# Computed volumes per atom for crystals that contain lanthanum

Below are volumes per atom of 12 crystals that contain lanthanum, calculated with PET-OMat-S using UPET. The mean atomic mass needs no calculation, just the formula.

| crystal | structure | mean atomic mass (u) | volume per atom (Å³) |
|---|---|---|---|
| La2Sn | P6_3/mmc | 132 | 32.085 |
| La4As3 | I-43d | 111 | 27.995 |
| LaGe | Pnma | 106 | 27.069 |
| La2SeS | P4/mmm | 97 | 26.910 |
| La2Al6CuAu | P4mm | 70 | 20.412 |
| LaInS3 | P3m1 | 70 | 28.390 |
| Ba2LaTaO6 | C2/m | 69 | 16.565 |
| LaYN2 | P4/nmm | 64 | 16.888 |
| LaY3Al8 | I-42d | 52 | 20.943 |
| LaNbO4 | P-4m2 | 49 | 12.909 |
| LaTiAl4 | P6/mmm | 49 | 20.333 |
| LaFeAs2O6 | R3m | 44 | 17.316 |

Crystals with a higher mean atomic mass mostly have a larger volume per atom too. Compare Ba2LaTaO6 and LaTiAl4: the mean atomic mass of Ba2LaTaO6 is higher (69 u against 49 u), while its volume per atom is smaller (16.565 Å³ against 20.333 Å³). Split the table: the 3 crystals that contain oxygen average 15.597 Å³ in volume per atom, the others 24.558 Å³.